## Tin vacancies, with maximum gap near the Fermi level and defect formation energy

This table holds calculated maximum gap near the Fermi level and defect formation energy for 11 tin vacancies. The method is PBEsol, and the program is VASP 6.6.1.

```
crystal     crystal structure                                               defect  max. gap near the Fermi level (eV)  defect formation energy (eV)
Ba3ZrSn2O9              P-3m1                         Sn vacancy, cell of 44 atoms                                 3.4                          11.3
SnSeS                       –                  Sn vacancy, sheet, cell of 35 atoms                                 0.5                           4.6
MgSnO2                 P2_1/m                         Sn vacancy, cell of 31 atoms                                 1.5                           3.6
HfSn3O8                  Pmmm           Sn vacancy (site 3 of 3), cell of 23 atoms                                 1.8                          12.6
ZrTiSn2S8                C2/m                         Sn vacancy, cell of 23 atoms                                 0.3                           2.3
TiSn3O8                  Cmmm           Sn vacancy (site 1 of 2), cell of 23 atoms                                 1.6                          11.6
K2SnO3                   Pnma                         Sn vacancy, cell of 23 atoms                                 1.2                           8.0
TiSn3S8                  R-3m                         Sn vacancy, cell of 23 atoms                                 0.8                           1.9
SiGeSn2O8                 I-4           Sn vacancy (8-fold site), cell of 23 atoms                                 1.4                          11.2
Sn2SeS3                  Imm2  Sn vacancy (next to 4 S and 2 Se), cell of 23 atoms                                 0.5                           3.6
Ba2TiSnO6                Amm2                         Sn vacancy, cell of 39 atoms                                 2.5                          10.5
```

Crystals with a larger maximum gap near the Fermi level mostly have a higher defect formation energy too. The Sn vacancy in HfSn3O8 and the Sn vacancy in Ba3ZrSn2O9 are one counterexample. The maximum gap near the Fermi level of the Sn vacancy in Ba3ZrSn2O9 (3.4 eV) is larger than that of the Sn vacancy in HfSn3O8 (1.8 eV), but the defect formation energy of the Sn vacancy in Ba3ZrSn2O9 (11.3 eV) is lower than that of the Sn vacancy in HfSn3O8 (12.6 eV). The same thing happens with the Sn vacancy in MgSnO2 and the Sn vacancy in K2SnO3. The maximum gap near the Fermi level of the Sn vacancy in MgSnO2 is larger (1.5 eV against 1.2 eV), but its defect formation energy, 3.6 eV, is lower than that of the Sn vacancy in K2SnO3, which is 8.0 eV.